### Calculated maximum shift of a host atom, maximum atomic spin moment and outward shift of the neighbours of point defects in crystals that contain nitrogen

The table below lists 10 point defects in crystals that contain nitrogen with their maximum shift of a host atom, maximum atomic spin moment and outward shift of the neighbours, all calculated with PBEsol in VASP 6.6.1.

```
crystal,crystal structure,defect,max. shift of a host atom (Å),max. spin moment of an atom (μB),mean outward shift of neighbours (Å)
VAlHN2,P-6m2,"V-on-Al antisite, +2% biaxial strain in the (0001) plane, cell of 35 atoms",0.293,0.84,0.0
B6PN5,R3,"B-on-P antisite, cell of 48 atoms",0.112,0.47,-0.1
Al2Ga2InN5,Cm,"Ga vacancy (site 2 of 2), cell of 29 atoms",0.237,0.46,0.2
AlGa2N3,P3m1,"Al vacancy (site 2 of 2), cell of 47 atoms",0.222,0.44,0.2
Al5InN6,Cm,"Al vacancy (site 1 of 5), cell of 35 atoms",0.346,0.41,0.3
Ga2B3N5,Cm,"N vacancy (site 2 of 5), cell of 29 atoms",0.294,0.14,0.1
Si4GeSnN8,Pm,"N vacancy (site 1 of 8), cell of 27 atoms",0.575,0.13,-0.1
Sc2AlGaN4,P3m1,"N vacancy (next to 4 Sc), cell of 31 atoms",0.120,0.13,0.0
Al2B3N5,Cm,"N vacancy (site 5 of 5), cell of 29 atoms",0.570,0.12,0.3
NaNO3,R-3c,"Na vacancy, cell of 39 atoms",0.130,0.05,0.1
```

The maximum shift of a host atom does not follow the maximum atomic spin moment in any obvious way here. The maximum atomic spin moment is largest for the V-on-Al antisite in VAlHN2 (0.84 μB) and smallest for the Na vacancy in NaNO3 (0.05 μB).